Calculated formation energy, volume per atom and minimum direct gap of crystals that contain indium

The table below collects the calculated formation energy, volume per atom and minimum direct gap of 15 crystals that contain indium, obtained with r2SCAN in VASP 6.6.1.

```
crystal	formation energy (eV/atom)	volume per atom (Å³)	minimum direct gap (eV)
In4SbAsP2 (P-42m)	-0.305	28.639	0.2
GaInTe2 (I222)	-0.305	30.994	0.3
AlIn3Sb2P2 (Amm2)	-0.283	28.721	0.4
AlIn5N6 (R3)	-0.359	14.614	0.6
AlIn2Sb3 (C222_1)	-0.246	33.160	0.7
AlGa3In2As6 (Cm)	-0.442	24.634	0.7
GaIn5P6 (P-4m2)	-0.379	24.757	1.1
InAuS2 (R-3m)	-0.540	23.848	1.5
ScAl2In2N5 (I-4m2)	-1.000	13.163	1.6
Ga3InP4 (P-43m)	-0.459	21.528	1.6
Al3Ga2In2P7 (I-4m2)	-0.559	21.785	1.9
AlGaIn2S6 (P1)	-0.877	24.551	2.0
Sc2InN3 (Immm)	-1.426	11.883	2.1
Zn2InPN4 (I-4)	-0.462	11.552	2.3
LaYIn2O6 (P4/mmm)	-2.386	13.930	2.4
```

Broadly, the volume per atom and the formation energy move in the same direction: the larger the one, the higher the other, with some exceptions. For AlGaIn2S6, the volume per atom of 24.551 Å³ exceeds the 14.614 Å³ of AlIn5N6, yet its formation energy is lower, -0.877 eV/atom against -0.359 eV/atom, contrary to the trend. At the top of the range in volume per atom stands AlIn2Sb3 with 33.160 Å³, while Zn2InPN4, with 11.552 Å³, sits at the bottom. For the 4 crystals that contain nitrogen, the volume per atom averages 12.803 Å³, whereas the other crystals average 25.141 Å³.

It should be kept in mind that calculations like these say nothing about whether each crystal can be made, and some are known only on paper.